**Tin-doped crystals that contain gallium: change in volume per atom and substitution energy**

Calculated with r2SCAN in the unnamed code, the change in volume per atom and substitution energy of 15 tin-doped crystals that contain gallium are collected in the table below.

```
crystal	crystal structure	defect	change in volume (%)	substitution energy (eV)
ScAlGa2O6	R3	Sn-doped, cell of 40 atoms	4.38	6.65
Al3GaO6	R3	Sn-doped, cell of 40 atoms	2.67	4.01
Sc2AlGaO6	R3	Sn-doped, cell of 40 atoms	2.31	2.98
MgGa2O4	Imma	Sn-doped, cell of 56 atoms	2.04	2.82
Ga3InCu4O8	P2/m	Sn-doped, cell of 32 atoms	3.93	2.31
Ga2CuAsSe2	I-4m2	Sn-doped, cell of 54 atoms	1.16	1.72
AlGa2SbAs2	P3m1	Sn-doped, cell of 24 atoms	3.05	1.55
Al3GaSb2AsP	Pm	Sn-doped, cell of 32 atoms	0.03	1.41
Ga2AgAsSe2	I-4m2	Sn-doped, cell of 30 atoms	2.18	1.33
GaIn3SbP3	R3m	Sn-doped, cell of 32 atoms	2.04	1.24
GaInAg2Te4	I-4	Sn-doped, cell of 40 atoms	1.79	1.13
Ga7Sb6As	R3m	Sn-doped, cell of 42 atoms	-0.02	0.86
Ga3SbAs2	P3m1	Sn-doped, cell of 24 atoms	-0.44	0.75
Ga6In2Sb3As5	P3m1	Sn-doped, cell of 48 atoms	-0.28	0.54
Ba2MgGa7	P-4m2	Sn-doped, cell of 40 atoms	0.60	-0.08
```

The substitution energy ranges from -0.08 eV for Sn-doped Ba2MgGa7 to 6.65 eV for Sn-doped ScAlGa2O6. In general, a larger change in volume per atom goes with a higher substitution energy in this table. An exception is Sn-doped AlGa2SbAs2 against Sn-doped MgGa2O4: Sn-doped AlGa2SbAs2 has the larger change in volume per atom of the two (3.05 % against 2.04 %), yet its substitution energy of 1.55 eV is lower than that of Sn-doped MgGa2O4 (2.82 eV). On average, the substitution energy is 3.75 eV for the 5 crystals that contain oxygen and 1.04 eV for the rest.